## Density of states near the Fermi level and work function across films with (111) faces that contain tungsten

We calculate the density of states near the Fermi level and work function of 6 films with (111) faces that contain tungsten with PBEsol in GPAW and collect the values in the table below.

| crystal | crystal structure | film | DOS within 0.2 eV of the Fermi level (states/eV per atom) | work function (eV) |
|---|---|---|---|---|
| W2Mo9(111) | – | 10 Å, W at the surface | 0.693 | 4.286 |
| V7W2(111) | – | 8 Å, W at the surface | 1.071 | 4.189 |
| Rb2WCl6(111) | Fm-3m | 22.7 Å | 1.181 | 4.002 |
| W(111) | bcc | 16.4 Å | 0.489 | 4.250 |
| Co3W2Si4(111) | – | 9 Å, W at the surface | 0.448 | 4.361 |
| W2Mo7(111) | – | 8 Å, W at the surface | 0.670 | 4.276 |

Rb2WCl6(111) has the highest density of states near the Fermi level in the table, 1.181 states/eV per atom, and Co3W2Si4(111) the lowest, 0.448 states/eV per atom. A higher density of states near the Fermi level tends to go with a smaller work function. W2Mo9(111) breaks the pattern relative to W(111). Its density of states near the Fermi level is higher (0.693 states/eV per atom against 0.489 states/eV per atom), and still its work function is larger (4.286 eV against 4.250 eV).